# Maximum atomic spin moment and volume per atom across crystals that contain tin

The table lists the maximum atomic spin moment and volume per atom of 10 crystals that contain tin, calculated with PBE+U in VASP. The column for mean atomic mass is derived from the formula alone.

| crystal | structure | max. spin moment of an atom (μB) | mean atomic mass (u) | volume per atom (Å³) |
|---|---|---|---|---|
| LiVSnO4 | Imma | 1.9 | 34 | 12.0 |
| VCoSnO4 | Imma | 2.7 | 42 | 12.5 |
| CoSn2As2O10 | P2_1/c | 2.7 | 40 | 13.7 |
| Li4Cr5Sn3O16 | Cm | 3.0 | 32 | 11.0 |
| NaFeSnO4 | Pmc2_1 | 4.3 | 37 | 11.7 |
| K2Mn2Sn2O7 | P-31m | 4.6 | 41 | 15.3 |
| EuNb6Cd2Sn4 | P6/mmm | 6.7 | 108 | 22.1 |
| EuCo4Sn6 | I-42m | 6.7 | 100 | 19.7 |
| GdRe6Sn6 | P6/mmm | 6.9 | 153 | 19.2 |
| GdIr4Sn12 | Im-3 | 7.0 | 138 | 25.1 |

GdIr4Sn12 has the largest maximum atomic spin moment in the table (7.0 μB), and LiVSnO4 has the smallest (1.9 μB). As a rule, a higher mean atomic mass goes with a larger maximum atomic spin moment in this table. VCoSnO4 runs against this: its mean atomic mass is higher than that of NaFeSnO4 (42 u against 37 u), but its maximum atomic spin moment is smaller (2.7 μB against 4.3 μB). Averaged over the 6 crystals that contain oxygen, the maximum atomic spin moment is 3.2 μB. The remaining crystals average 6.8 μB.